## Computed values of Fermi velocity and density of states near the Fermi level for crystals of space group P4/mmm

For 21 crystals of space group P4/mmm, the Fermi velocity and density of states near the Fermi level were obtained from PBEsol calculations carried out with VASP, and the results are collected in the following table.

| crystal | mean Fermi velocity (×10⁵ m/s) | DOS within 0.2 eV of the Fermi level (states/eV per atom) |
|---|---|---|
| CdSnSeS | 7.425 | 0.19 |
| LaNbC2 | 4.489 | 0.23 |
| HgPbS2 | 7.202 | 0.23 |
| CdSnTe2 | 6.558 | 0.24 |
| Al2TeS | 8.424 | 0.35 |
| In2TeS | 8.993 | 0.36 |
| GaInAs2 | 9.178 | 0.37 |
| InTlP2 | 8.413 | 0.37 |
| HfMoC2 | 6.703 | 0.40 |
| CdPdO2 | 3.530 | 0.45 |
| GaAuBi2 | 9.740 | 0.45 |
| ZrNiSi2 | 4.722 | 0.47 |
| LiNiCu2 | 4.940 | 0.48 |
| SrMg2Tl | 6.395 | 0.54 |
| Sc2ZnSn | 3.141 | 0.57 |
| TlSbTe2 | 7.572 | 0.58 |
| ScCu2Pd | 3.074 | 0.84 |
| TaCu2Ir | 3.569 | 0.91 |
| TaVFe2 | 2.689 | 0.98 |
| TiNbCo2 | 2.677 | 1.28 |
| Fe2PdRu | 2.000 | 1.58 |

The density of states near the Fermi level ranges from 0.19 states/eV per atom for CdSnSeS to 1.58 states/eV per atom for Fe2PdRu. As a rule, those crystals whose Fermi velocity is higher have a density of states near the Fermi level that is lower. Not every crystal fits. GaAuBi2 has a higher Fermi velocity than LaNbC2 (9.740 ×10⁵ m/s against 4.489 ×10⁵ m/s), but a higher density of states near the Fermi level (0.45 states/eV per atom against 0.23 states/eV per atom). The 3 crystals that contain palladium have a mean density of states near the Fermi level of 0.96 states/eV per atom, compared with 0.50 states/eV per atom for the others.